Crystals of space group P1: calculated effective electron mass, effective hole mass, mean nearest-neighbour distance and band gap

The table below lists the effective electron mass, effective hole mass, mean nearest-neighbour distance and band gap of 14 crystals of space group P1, which I calculated with PBEsol in the unnamed code.

| crystal | electron mass (mₑ) | hole mass (mₑ) | mean nearest-neighbour distance (Å) | band gap (eV) |
|---|---|---|---|---|
| Sc3AlGa4O12 | 0.36 | 4.3 | 1.8753 | 3.084 |
| Y2TaNbO8 | 1.48 | 1.8 | 2.0257 | 2.751 |
| TaNb3O10 | 1.34 | 4.3 | 1.8689 | 2.707 |
| ZnBe2Cd3S6 | 0.20 | 0.4 | 2.2237 | 1.907 |
| AlGa3In2N6 | 0.15 | 0.4 | 1.9596 | 1.321 |
| Al3Ga2In3As2P6 | 0.15 | 0.3 | 2.4059 | 1.061 |
| MgZnCd2Te3Se | 0.09 | 0.2 | 2.5913 | 1.046 |
| MgZnCd2TeSe3 | 0.10 | 0.2 | 2.5335 | 1.025 |
| ZrHf3S8 | 0.62 | 0.3 | 2.5071 | 0.898 |
| PdPt3Te2Se2S4 | 0.54 | 0.7 | 2.3381 | 0.861 |
| Al2GaInSbP3 | 0.13 | 0.2 | 2.4132 | 0.657 |
| ScAlGa4In2Se12 | 0.18 | 0.8 | 2.4992 | 0.615 |
| MgZnCd6Hg2Se10 | 0.04 | 0.1 | 2.5751 | 0.332 |
| Zn2HgSe3 | 0.18 | 0.5 | 2.4662 | 0.304 |

- The data show an inverse link between effective hole mass and mean nearest-neighbour distance, although some crystals may not follow it.
- An example against the trend: ScAlGa4In2Se12 has a larger effective hole mass than ZnBe2Cd3S6, 0.8 mₑ compared with 0.4 mₑ, and still a larger mean nearest-neighbour distance, 2.4992 Å compared with 2.2237 Å.
- A further counterexample is ZrHf3S8 compared with Al2GaInSbP3. The effective hole mass of ZrHf3S8 is larger (0.3 mₑ vs. 0.2 mₑ), while its mean nearest-neighbour distance of 2.5071 Å is larger than the 2.4132 Å I computed for Al2GaInSbP3.
- No crystal in the table exceeds MgZnCd2Te3Se in mean nearest-neighbour distance (2.5913 Å), and none falls below TaNb3O10 (1.8689 Å).